### Calculated density of states near the Fermi level and work function of films with (001) faces

For 14 films with (001) faces, the density of states near the Fermi level and work function are given in the following table. The values were obtained from calculations with PBEsol in VASP.

| crystal | crystal structure | film | DOS within 0.2 eV of the Fermi level (states/eV per atom) | work function (eV) |
|---|---|---|---|---|
| WMo2(001) | I4/mmm | 18.8 Å | 0.793 | 3.992 |
| PbSb2(001) | – | 7 Å, Sb at the surface | 0.718 | 4.789 |
| AlGaPd16(001) | – | 8 Å, Ga at the surface | 1.239 | 5.121 |
| TiN(001) | rock salt | 14.7 Å | 0.448 | 2.930 |
| Ta6Mo(001) | C2/m | 14.5 Å | 1.086 | 3.852 |
| Hg(001) | I4/mmm | 13.3 Å | 0.246 | 4.525 |
| Nb5Te4(001) | I4/m | 3.6 Å | 0.765 | 4.111 |
| In2Ag3(001) | – | 10 Å, In at the surface | 0.413 | 4.238 |
| Fe2As(001) | P4/nmm | 11.5 Å | 0.856 | 3.972 |
| Nb2W(001) | Fmmm | 20.6 Å | 0.892 | 4.575 |
| Ti2SiGe3(001) | P2/c | 8.7 Å | 0.747 | 4.003 |
| SnSb(001) | rock salt | 12.2 Å | 0.517 | 4.566 |
| BaSi(001) | – | 10 Å, Ba at the surface | 0.763 | 2.564 |
| LiCoAs(001) | P4/nmm | 6.1 Å | 0.786 | 3.011 |

A clear link between density of states near the Fermi level and work function is not apparent in this set of crystals. The highest density of states near the Fermi level in the table is found for AlGaPd16(001) (1.239 states/eV per atom), and the lowest density of states near the Fermi level for Hg(001) (0.246 states/eV per atom).